Calculated lattice parameter a, elastic constant C44 and transverse speed of sound of crystals with the rock-salt structure

Here we collect 16 crystals with the rock-salt structure. For each one the table gives the lattice parameter a, elastic constant C44 and transverse speed of sound, calculated with PET-MAD-S 1.6 using UPET.

<table>
<tr><th>crystal</th><th>a (Å)</th><th>C44 (GPa)</th><th>transverse speed of sound (km/s)</th></tr>
<tr><td>AlN</td><td>4.039</td><td>288.27</td><td>6.99</td></tr>
<tr><td>WC</td><td>4.357</td><td>65.21</td><td>2.82</td></tr>
<tr><td>ScN</td><td>4.478</td><td>174.65</td><td>6.27</td></tr>
<tr><td>HfN</td><td>4.530</td><td>87.94</td><td>3.08</td></tr>
<tr><td>ZrN</td><td>4.600</td><td>99.06</td><td>4.29</td></tr>
<tr><td>HfC</td><td>4.641</td><td>159.32</td><td>3.73</td></tr>
<tr><td>LiCl</td><td>5.120</td><td>25.26</td><td>3.31</td></tr>
<tr><td>NbGe</td><td>5.241</td><td>7.55</td><td>2.24</td></tr>
<tr><td>LiBr</td><td>5.469</td><td>20.48</td><td>2.30</td></tr>
<tr><td>InAs</td><td>5.686</td><td>19.98</td><td>2.10</td></tr>
<tr><td>YP</td><td>5.689</td><td>45.05</td><td>3.72</td></tr>
<tr><td>NaBr</td><td>5.950</td><td>10.94</td><td>2.05</td></tr>
<tr><td>PbS</td><td>5.983</td><td>16.49</td><td>1.93</td></tr>
<tr><td>LiI</td><td>5.988</td><td>16.73</td><td>1.91</td></tr>
<tr><td>PbSe</td><td>6.186</td><td>12.13</td><td>1.65</td></tr>
<tr><td>PbTe</td><td>6.551</td><td>9.90</td><td>1.60</td></tr>
</table>

AlN comes out on top in transverse speed of sound, at 6.99 km/s, while PbTe sits at the bottom with 1.60 km/s. Crystals with a higher elastic constant C44 tend to have a higher transverse speed of sound as well, though not in every case. Not every pair follows this. For LiI the elastic constant C44 is 16.73 GPa and the transverse speed of sound is 1.91 km/s. For NbGe they are 7.55 GPa and 2.24 km/s. So the higher elastic constant C44 here comes with the lower transverse speed of sound.